## Formation energy and density of states near the Fermi level of crystals that contain cadmium

This table lists the formation energy and density of states near the Fermi level of 10 crystals that contain cadmium. All values were calculated with PBE in CP2K 2026.2.

| crystal | formation energy (eV/atom) | DOS within 0.2 eV of the Fermi level (states/eV per atom) |
|---|---|---|
| Cd4SeS3 (C2/m) | -0.5100 | 0.07 |
| Li4Ga2CdPd (R3m) | -0.4159 | 0.32 |
| Cd2TeSe (Amm2) | -0.3776 | 0.17 |
| CdRh2Ge3 (Fmm2) | -0.2039 | 0.46 |
| Li2CdSi2Sn (R3m) | -0.0500 | 0.16 |
| TlCd3 (R-3m) | 0.0439 | 0.35 |
| CdAg2Ge (Heusler) | 0.1292 | 0.33 |
| TaCd3 (Cu3Au type) | 0.3210 | 0.39 |
| CdIr3N (Pm-3m) | 0.5910 | 0.84 |
| CdSiN2 (P-6m2) | 0.7133 | 0.47 |

- As a rule, the formation energy is higher where the density of states near the Fermi level is higher. This is a tendency, not a strict law.
- Compare CdRh2Ge3 with CdAg2Ge. Although CdRh2Ge3 has the higher density of states near the Fermi level (0.46 states/eV per atom, against 0.33 states/eV per atom), its formation energy of -0.2039 eV/atom is lower than the 0.1292 eV/atom of CdAg2Ge.
- Of the crystals listed, CdIr3N has the highest density of states near the Fermi level (0.84 states/eV per atom) and Cd4SeS3 the lowest (0.07 states/eV per atom).